The following values are calculated, not measured: densities of states near the Fermi level for 7 crystals of space group P2/m that contain silicon, obtained with r2SCAN in the unnamed code. Before these calculations, the structures were relaxed with a different method, PBE. Note that the mean atomic mass column comes from the chemical formula, not from the calculations.

| crystal | mean atomic mass (u) | DOS within 0.2 eV of the Fermi level (states/eV per atom) |
|---|---|---|
| TiTaPt2Si4 | 91.4 | 0.39 |
| TiTaRu2Si4 | 67.9 | 0.49 |
| TiNi2WSi4 | 57.7 | 0.43 |
| TiTaNi2Si4 | 57.3 | 0.49 |
| Ti2SiGe | 49.1 | 0.51 |
| TiNi2MoSi4 | 46.7 | 0.47 |
| TiNbNi2Si4 | 46.3 | 0.51 |

On the whole, the density of states near the Fermi level runs against the mean atomic mass: where the mean atomic mass is higher, the density of states near the Fermi level is usually lower. This does not hold for TiTaRu2Si4 and TiNi2MoSi4. Although the mean atomic mass of TiTaRu2Si4 is higher (67.9 u compared with 46.7 u), its density of states near the Fermi level is higher (0.49 states/eV per atom compared with 0.47 states/eV per atom).